Formation energies across crystals of space group Pmmm

Here we have 10 crystals of space group Pmmm, and the table gives their formation energies as we calculate them with PBE in VASP 6.6.1. We don't compute the mean atomic mass. It follows directly from the chemical formula.

| crystal | mean atomic mass (u) | formation energy (eV/atom) |
|---|---|---|
| Al6CoRh3Ru2 | 61.0 | -0.880 |
| SiGeSn2Se8 | 80.8 | -0.030 |
| Cd3Ge3Te5S | 102.1 | -0.187 |
| ZrNbCN | 52.5 | -1.096 |
| TiIrO4 | 50.7 | -1.891 |
| Pr3MnZn10 | 80.8 | -0.185 |
| MgZnHg2O4 | 69.4 | -0.866 |
| Ba2LaAg3O7 | 65.3 | -1.547 |
| Na2In3SnPb2 | 115.4 | -0.099 |
| Sc3AlN4 | 27.2 | -1.654 |

The table shows a clear tendency. Crystals whose formation energy is higher mostly have a mean atomic mass that is higher too. One exception shows up with SiGeSn2Se8 and Cd3Ge3Te5S: SiGeSn2Se8 has the higher formation energy (-0.030 eV/atom against -0.187 eV/atom), and still its mean atomic mass is lower, 80.8 u against 102.1 u. Group the 3 crystals that contain oxygen together, and their mean formation energy comes to -1.435 eV/atom. The rest come to -0.590 eV/atom.